Calculated elastic constant C13 and elastic constant C11 of crystals that contain phosphorus

This table covers 14 crystals that contain phosphorus. The elastic constant C13 and elastic constant C11 shown for each were computed with PBEsol, and the runs were done in the unnamed code.

| crystal | structure | C13 (GPa) | C11 (GPa) |
|---|---|---|---|
| CsP4F13 | I-4 | 6 | 9 |
| NaHgP | P6_3mc | 6 | 97 |
| AlGa5As2P4 | P3m1 | 31 | 139 |
| In4SbP3 | R3m | 34 | 93 |
| Ga3In2As2P3 | R3m | 37 | 124 |
| Sr2Ti2P2OF2 | I4/mmm | 45 | 199 |
| Ga5AsP3N | R3m | 45 | 150 |
| CuGePS | R3m | 50 | 143 |
| Mg2VGaP4 | I-4 | 59 | 88 |
| Al2AsP | P-4m2 | 60 | 145 |
| Ta2V2Si4As3P | I4mm | 86 | 368 |
| Hf4BiAsP2 | P-6m2 | 102 | 201 |
| TaWMoP3 | P-6 | 180 | 350 |
| W3P2C | R32 | 216 | 433 |

As a rule, the elastic constant C11 is higher where the elastic constant C13 is higher, with some exceptions. Compare Mg2VGaP4 and AlGa5As2P4. The elastic constant C13 is higher for Mg2VGaP4 (59 GPa against 31 GPa), but the elastic constant C11 of Mg2VGaP4 is lower (88 GPa against 139 GPa), contrary to the trend. In this table, W3P2C has the highest elastic constant C11, at 433 GPa, and CsP4F13 the lowest, at 9 GPa.